Maximum atomic spin moments for a set of crystals of space group P1

For this exercise I calculated the maximum atomic spin moments of 7 crystals of space group P1 with r2SCAN, running VASP, and collected the results in the table below. All calculations start from structures relaxed with another method, PBE+U. The mean atomic mass in the table is not a result of the calculations. It follows from the formula alone.

| crystal | mean atomic mass (u) | max. spin moment of an atom (μB) |
|---|---|---|
| Li3V2AgF12 | 25 | 1.0 |
| Na11Li3Ni2O9 | 21 | 1.6 |
| V4Al6O15 | 24 | 1.8 |
| Na2CrGe3O9 | 31 | 2.1 |
| CsCoAs3O9 | 40 | 2.7 |
| Fe3PdF8 | 35 | 3.8 |
| VMn5Cr6O16 | 32 | 4.5 |

- No crystal in the table has a maximum atomic spin moment above that of VMn5Cr6O16 (4.5 μB) or below that of Li3V2AgF12 (1.0 μB).
- I see a tendency for mean atomic mass and maximum atomic spin moment to go up together, with some exceptions.
- Compare CsCoAs3O9 with VMn5Cr6O16: with mean atomic mass values of 40 u and 32 u, the mean atomic mass of CsCoAs3O9 is higher. Its maximum atomic spin moment, however, is smaller, at 2.7 μB against 4.5 μB.

These results do not show that every crystal here can be made, and a few exist only on paper.